### Calculated volume per atom, formation energy and density of crystals of space group C2/m that contain gold

The table gives the volume per atom, formation energy and density of 9 crystals of space group C2/m that contain gold, all of which I computed at the PBEsol level using GPAW 26.7.0.

| crystal | volume per atom (Å³) | formation energy (eV/atom) | density (g/cm³) |
|---|---|---|---|
| Au3SnBi2 | 23.5 | 0.02 | 13.3 |
| CuAu7 | 16.7 | 0.00 | 18.0 |
| AgAu4 | 17.1 | −0.03 | 17.4 |
| CdAuP3 | 19.8 | −0.04 | 6.7 |
| In3Au | 23.3 | −0.09 | 9.6 |
| K4AgAuP2 | 27.2 | −0.41 | 4.0 |
| ZrHfAu4 | 18.2 | −0.64 | 16.1 |
| RbAuI3 | 39.2 | −0.85 | 5.6 |
| Na6LiAuS4 | 22.8 | −0.99 | 2.9 |

I observe a tendency for the formation energy to increase along with the density, with some exceptions. An exception is found for ZrHfAu4 and CdAuP3: the density of ZrHfAu4 is higher (16.1 g/cm³ against 6.7 g/cm³), yet its formation energy is lower (−0.64 eV/atom against −0.04 eV/atom). I find the highest formation energy for Au3SnBi2 and the lowest for Na6LiAuS4, at 0.02 eV/atom and −0.99 eV/atom respectively.